### Calculated minimum optical phonon frequency and elastic constant C11 of crystals that contain tellurium

For 10 crystals that contain tellurium, the minimum optical phonon frequency and elastic constant C11 were calculated with PBE, using the unnamed code, and are collected in the table.

| crystal | structure | min. optical phonon at Γ (cm⁻¹) | C11 (GPa) |
|---|---|---|---|
| HgPbTeSe | R3m | 16.9 | 37.07 |
| ZrGeTe | P4/nmm | 74.5 | 162.86 |
| ZnCd3Te2Se2 | P3m1 | 23.8 | 56.13 |
| MnTe2 | Fd-3m | 63.7 | 39.84 |
| BaSnTeO2 | P4/mmm | −125.9 | 117.44 |
| NaSc2AgTe4 | P4/mmm | −48.6 | 97.58 |
| SnPb2Te2Se | P-3m1 | 12.7 | 74.68 |
| BaZrTe3 | P6_3/mmc | −37.8 | 45.70 |
| Zn3Te2Se | P3m1 | 38.9 | 82.36 |
| Tl2Te5 | I4/m | 20.5 | 23.17 |

At the top of the range in minimum optical phonon frequency stands ZrGeTe with 74.5 cm⁻¹. At the bottom stands BaSnTeO2 with −125.9 cm⁻¹. Across the table, the minimum optical phonon frequency shows no clear dependence on the elastic constant C11. In the phonon table, negative frequencies are used to denote imaginary modes. Their presence indicates that the structure is not stable in this form.